The table below lists the densities of states near the Fermi level of 14 crystals that contain tin, as calculated with r2SCAN+rVV10 in VASP 6.6.1. The calculations were performed on structures that had been relaxed beforehand with r2SCAN. The values of mean atomic mass were taken from the formulas and are not outputs of the calculations.

| crystal | structure | DOS within 0.2 eV of the Fermi level (states/eV per atom) | mean atomic mass (u) |
|---|---|---|---|
| Au3Pd3Sn2 | Pmm2 | 0.366 | 143.4 |
| AuSn4 | Ccce | 0.403 | 134.4 |
| InSn3 | Fm-3m | 0.572 | 117.7 |
| NiAgSn8 | C222 | 0.394 | 111.6 |
| Ta4PtSnC4 | P3m1 | 0.554 | 108.6 |
| Ta2Ge2SnC | I-4m2 | 0.569 | 106.3 |
| Zr3Sn | I4/mmm | 0.882 | 98.1 |
| MgGe2SnSb4 | Cm | 0.375 | 96.9 |
| Cu2Sn3 | P6_3/mmc | 0.379 | 96.6 |
| SiSn | rock salt | 0.510 | 73.4 |
| Nb3Co3Si2GeSn | Pm | 0.779 | 70.3 |
| CuSnO3 | R32 | 0.500 | 46.1 |
| Si2GeSnC2 | Imm2 | 0.232 | 45.3 |
| Si7Sn | P3m1 | 0.063 | 39.4 |

Within this set of crystals, the mean atomic mass shows no evident dependence on the density of states near the Fermi level. Of the crystals in the table, Zr3Sn has the highest density of states near the Fermi level, at 0.882 states/eV per atom, and Si7Sn has the lowest, at 0.063 states/eV per atom.

Calculations of this kind do not establish whether all of these crystals can be made, and some of them exist only on paper.